# Crystals that contain strontium compared by band gaps

The following values of the band gaps refer to 13 crystals that contain strontium and were obtained from LDA calculations performed with ABINIT. The crystal structures had been relaxed with PBE before these calculations were performed. Unlike the other columns, the mean atomic mass is obtained from the formula alone and not from the calculations.

| crystal | structure | band gap (eV) | mean atomic mass (u) |
|---|---|---|---|
| SrN2 | I4/mmm | 0.000 | 39 |
| SrCaAl2O6 | P4/mmm | 0.000 | 28 |
| SrP2 | I4/mmm | 0.000 | 50 |
| SrSi2 | I4/mmm | 0.000 | 48 |
| BaSrTi2O6 | P4mm | 1.756 | 42 |
| SrCaTi2O6 | P4/mmm | 1.779 | 32 |
| SrTi2PbO6 | P4/mmm | 1.815 | 49 |
| SrTiO3 | R3m | 2.040 | 37 |
| Sr2ZnMoO6 | Fm-3m | 2.127 | 43 |
| Sr2CaHf2O7 | I4mm | 3.487 | 57 |
| BaSrHf2O6 | P4/mmm | 3.531 | 68 |
| BaSrHf2O6 | Fm-3m | 3.537 | 68 |
| SrHfO3 | cubic perovskite | 3.603 | 63 |

Separating the 4 crystals that contain hafnium from the others gives mean band gap values of 3.540 eV and 1.057 eV respectively. Taken as a whole, the data suggest that a larger band gap is usually accompanied by a higher mean atomic mass. SrTiO3 and SrP2 illustrate that the relation is not strict: SrTiO3 has the larger band gap of the two (2.040 eV against 0.000 eV), yet the lower mean atomic mass (37 u against 50 u). Another case of this kind concerns SrCaTi2O6 and SrSi2. The band gap of SrCaTi2O6 is larger, at 1.779 eV as opposed to 0.000 eV, while its mean atomic mass is lower, with 32 u for SrCaTi2O6 and 48 u for SrSi2.

Band gaps calculated with LDA are usually smaller than measured ones.